### Elastic constant C12, elastic constant C11, effective hole mass and band gap in a set of crystals of space group P3m1

Calculations with WC, run in SIESTA 5.4.2, provide the elastic constant C12, elastic constant C11, effective hole mass and band gap of the 8 crystals of space group P3m1 listed below.

| crystal | C12 (GPa) | C11 (GPa) | hole mass (mₑ) | band gap (eV) |
|---|---|---|---|---|
| CsHfTlF6 | 31.93 | 45.6 | 2.4 | 5.8 |
| HgPbS2 | 44.26 | 67.0 | 0.7 | 0.8 |
| Mg2HgTe2Se | 34.34 | 65.2 | 0.2 | 0.8 |
| Zn3CdSeS3 | 52.86 | 101.7 | 0.4 | 0.8 |
| CuAsS2 | 56.76 | 143.9 | 0.3 | 0.5 |
| CuAuI2 | 32.62 | 48.6 | 0.3 | 0.5 |
| MgHgTe2 | 32.60 | 55.3 | 0.2 | 0.5 |
| CuBiNF | 50.22 | 94.8 | 2.1 | 0.4 |

As a rule, those crystals whose elastic constant C12 is higher also have an elastic constant C11 that is higher. Not every pair follows the trend. CuAuI2, whose elastic constant C12 is higher than that of MgHgTe2 (32.62 GPa versus 32.60 GPa), has an elastic constant C11 of 48.6 GPa, which is lower than the 55.3 GPa found for MgHgTe2. With WC, band gaps typically come out smaller than measured.